Scope: 9 crystals that contain oxygen. Quantities: density and volume per atom. Method: vdW-DF, run in VASP 6.6.1. No calculation is needed for the mean atomic mass, which follows from the formula.

| crystal | structure | density (g/cm³) | mean atomic mass (u) | volume per atom (Å³) |
|---|---|---|---|---|
| Sr3SnO | Pm-3m | 4.62 | 79.51 | 28.6 |
| Ca3PbO | Pm-3m | 4.80 | 68.69 | 23.8 |
| CdO | rock salt | 7.50 | 64.20 | 14.2 |
| Cu2O | Pn-3m | 5.63 | 47.70 | 14.1 |
| NiO | rock salt | 6.32 | 37.35 | 9.8 |
| TiO2 | P4_2/mnm | 4.04 | 26.62 | 10.9 |
| Al2O3 | R-3c | 3.80 | 20.39 | 8.9 |
| MgO2 | Pa-3 | 3.13 | 18.77 | 10.0 |
| BPO4 | I-4 | 2.69 | 17.63 | 10.9 |

Most crystals with a higher mean atomic mass also show a higher density. Compare Sr3SnO and NiO. The mean atomic mass is 79.51 u for Sr3SnO and 37.35 u for NiO, and the density is 4.62 g/cm³ for Sr3SnO and 6.32 g/cm³ for NiO. The crystal with the higher mean atomic mass thus has the lower density, against the tendency. Sr3SnO has the heavier atoms but is the less dense of the two. The reason is the room its atoms take up, with a volume per atom of 28.6 Å³ against 9.8 Å³ for NiO. Density is mean atomic mass over volume per atom, so the larger volume outweighs the higher mass.